The table below lists the minimum direct gaps of 14 crystals that contain lead, calculated with HSE06 in VASP. Structural relaxation was carried out separately, with PBE, prior to these calculations. The mean atomic mass follows from the formula alone and is not computed.

```
crystal,structure,mean atomic mass (u),minimum direct gap (eV)
TaPb2BiS6,C2/m,100,1.2
Pb3TeSeS,P3m1,143,1.0
ScPb2SbO6,Fm-3m,68,4.1
Pb4Te3Se,R-3m,161,1.2
Si3PbO8,Cmmm,35,3.2
CsPbCl3,Amm2,89,3.2
PbZrO3,Pnma,69,3.7
HfAl2PbO6,R32,54,4.5
La2SnPbO6,R-3,70,4.1
HgPbTeS,P3m1,142,0.7
PbZrO3,R3m,69,4.2
HfTi2Pb3O9,P4mm,69,3.9
Sn2Pb3S5,C2/m,102,0.5
CdPbSeS,P6_3mc,108,2.0
```

The minimum direct gap ranges from 0.5 eV for Sn2Pb3S5 to 4.5 eV for HfAl2PbO6. As a rule, though not without exception, a crystal with a higher mean atomic mass has a smaller minimum direct gap.

The trend does not hold for every pair. La2SnPbO6 has the higher mean atomic mass (70 u against 35 u), yet its minimum direct gap is larger than that of Si3PbO8 (4.1 eV against 3.2 eV). Split the table into the 7 crystals that contain oxygen and the rest. The mean minimum direct gap is 4.0 eV for the first group and 1.4 eV for the second.